# The densities of states near the Fermi level of crystals that contain tungsten

For this report I calculated the densities of states near the Fermi level of 10 crystals that contain tungsten, using PBEsol in VASP, and the results are gathered in the table below. The geometries come from an earlier relaxation with r2SCAN. The mean atomic mass in the table is not a calculated result, as it follows directly from the chemical formula.

| crystal | structure | DOS within 0.2 eV of the Fermi level (states/eV per atom) | mean atomic mass (u) |
|---|---|---|---|
| KCaNbWO6 | F-43m | 0.23 | 45.2 |
| Ti4W2CN | P-3m1 | 0.88 | 73.1 |
| TaNbWMoN4 | Pmm2 | 0.40 | 76.2 |
| TiW2N3 | I4/mmm | 0.50 | 76.3 |
| VW2N3 | Amm2 | 0.50 | 76.8 |
| ZrW2N3 | I4/mmm | 0.50 | 83.5 |
| W2MoN3 | I4/mmm | 0.30 | 84.3 |
| Nb4W2C3 | C2/m | 0.42 | 86.1 |
| Nb4W3Mo | Pm | 0.63 | 127.4 |
| AgW2 | Cmmm | 0.46 | 158.5 |

I could not find a clear connection between the mean atomic mass and the density of states near the Fermi level in these results. The density of states near the Fermi level ranges from 0.23 states/eV per atom for KCaNbWO6 up to 0.88 states/eV per atom for Ti4W2CN.